## Films with (11-20) faces: band gap, mean nearest-neighbour distance and density of states near the Fermi level

Listed are 8 films with (11-20) faces together with their band gap, mean nearest-neighbour distance and density of states near the Fermi level. The values were calculated in Quantum ESPRESSO with PBE.

<table>
<tr><th>crystal</th><th>crystal structure</th><th>film</th><th>band gap (eV)</th><th>mean nearest-neighbour distance (Å)</th><th>DOS within 0.2 eV of the Fermi level (states/eV per atom)</th></tr>
<tr><td>K2Ba3Sr3(11-20)</td><td>R3m</td><td>3.5 Å</td><td>0.00</td><td>4.26</td><td>1.8</td></tr>
<tr><td>WPb2(11-20)</td><td>P6_222</td><td>10.2 Å</td><td>0.00</td><td>2.77</td><td>0.7</td></tr>
<tr><td>Al(11-20)</td><td>hcp</td><td>5.7 Å</td><td>0.00</td><td>2.72</td><td>0.5</td></tr>
<tr><td>CuRu3(11-20)</td><td>P-6m2</td><td>5.4 Å</td><td>0.00</td><td>2.54</td><td>1.4</td></tr>
<tr><td>TaNbC2(11-20)</td><td>R-3m</td><td>9.5 Å</td><td>0.00</td><td>2.17</td><td>0.4</td></tr>
<tr><td>Hf3N2(11-20)</td><td>R-3m</td><td>8.0 Å</td><td>0.00</td><td>2.15</td><td>0.6</td></tr>
<tr><td>ZrTi3N4(11-20)</td><td>R-3m</td><td>6.1 Å</td><td>0.00</td><td>2.02</td><td>0.5</td></tr>
<tr><td>MoSi3C4(11-20)</td><td>P3m1</td><td>4.7 Å</td><td>0.00</td><td>1.84</td><td>0.3</td></tr>
</table>

- At the upper end of the mean nearest-neighbour distance values stands K2Ba3Sr3(11-20), with 4.26 Å. At the lower end stands MoSi3C4(11-20), with 1.84 Å.
- A tendency can be seen for the mean nearest-neighbour distance to be larger in those crystals whose density of states near the Fermi level is higher.
- An exception is Hf3N2(11-20) compared with Al(11-20): its density of states near the Fermi level is higher, 0.6 states/eV per atom against 0.5 states/eV per atom, yet its mean nearest-neighbour distance, 2.15 Å, is smaller than the 2.72 Å of Al(11-20).